For 6 crystals that contain gallium, the table gives minimum direct gaps as calculated with rVV10 in VASP. The structures were relaxed beforehand with PBE. Mean atomic masses are taken from the formulas, not from the calculations.

| crystal | minimum direct gap (eV) | mean atomic mass (u) |
|---|---|---|
| GaHgSe2 (I-42m) | 0.6 | 107.06 |
| Sc3GaN4 (I4/mmm) | 0.6 | 32.58 |
| Ga3AlN4 (R-3m) | 1.3 | 36.52 |
| Al2GaInN4 (I-4) | 1.9 | 36.82 |
| Nb3Ga3N8 (Pm) | 2.0 | 42.85 |
| AlGa3O6 (Cm) | 2.4 | 33.21 |

No clear link between minimum direct gap and mean atomic mass appears in these data.